### Table of ionisation energy, minimum direct gap and electron affinity for films with (001) faces that contain fluorine

The following table summarises the ionisation energy, minimum direct gap and electron affinity of 10 films with (001) faces that contain fluorine, each calculated with HSE06@PBE as implemented in GPAW 26.7.0. The geometries entering these calculations come from a prior relaxation with PBE.

```
crystal,crystal structure,film,ionisation energy (eV),minimum direct gap (eV),electron affinity (eV)
MgF2(001),rutile,6.2 Å,10.19,8.37,1.82
NaF(001),rock salt,9.4 Å,8.62,7.66,0.96
KF(001),–,"14 Å, K at the surface",7.79,7.11,0.67
RbF(001),rock salt,14.4 Å,7.44,6.78,0.68
Rb2K3F5(001),–,"14 Å, Rb at the surface",7.15,6.70,0.60
ZnF2(001),rutile,6.3 Å,10.31,6.36,4.09
Na3HF2(001),C2/m,12.7 Å,5.46,4.73,0.73
K3Ag2F5(001),–,"14 Å, Ag at the surface",7.74,4.53,4.14
SnF2(001),P4_12_12,6.3 Å,6.26,4.17,2.43
HfNF(001),P-1,15.9 Å,6.12,3.33,2.92
```

At the two ends of the range in ionisation energy are ZnF2(001), with 10.31 eV, and Na3HF2(001), with 5.46 eV. In most cases, a higher ionisation energy goes together with a larger minimum direct gap. The trend does not hold for ZnF2(001) and KF(001). Although ZnF2(001) has the higher ionisation energy of the two (10.31 eV against 7.79 eV), its minimum direct gap is smaller than that of KF(001) (6.36 eV against 7.11 eV). The ionisation energy hardly distinguishes KF(001) (7.79 eV) from K3Ag2F5(001) (7.74 eV), but the minimum direct gap does: 7.11 eV against 4.53 eV.